Computed elastic constant C44, elastic constant C11 and volume per atom of crystals of space group P-6m2

I computed elastic constant C44, elastic constant C11 and volume per atom for 9 crystals of space group P-6m2 with PET-OMat-S, using UPET. The results are in the table.

| crystal | C44 (GPa) | C11 (GPa) | volume per atom (Å³) |
|---|---|---|---|
| RbGa6Au4 | 27.23 | 92.4 | 20.412 |
| NbMo3N4 | 231.81 | 578.3 | 10.303 |
| Sc2CuSiN4 | 51.23 | 176.7 | 11.802 |
| SrPbP | 16.34 | 67.3 | 29.826 |
| LaAlGa | 54.43 | 141.0 | 24.652 |
| Ti7Nb2 | 22.35 | 203.5 | 17.486 |
| K3In3Bi2 | 3.85 | 18.4 | 39.470 |
| Hf6AlSiC4 | 116.67 | 324.2 | 15.027 |
| Fe2SiGe | 84.92 | 297.6 | 13.670 |

K3In3Bi2 has the largest volume per atom in the table, 39.470 Å³. NbMo3N4 has the smallest, 10.303 Å³. Where the elastic constant C11 is higher, the volume per atom is mostly smaller. One exception: Hf6AlSiC4 has a higher elastic constant C11 than Sc2CuSiN4, 324.2 GPa against 176.7 GPa, but its volume per atom is larger, 15.027 Å³ against 11.802 Å³. I split the table: 3 crystals contain silicon, with a mean volume per atom of 13.500 Å³. The rest have a mean of 23.692 Å³.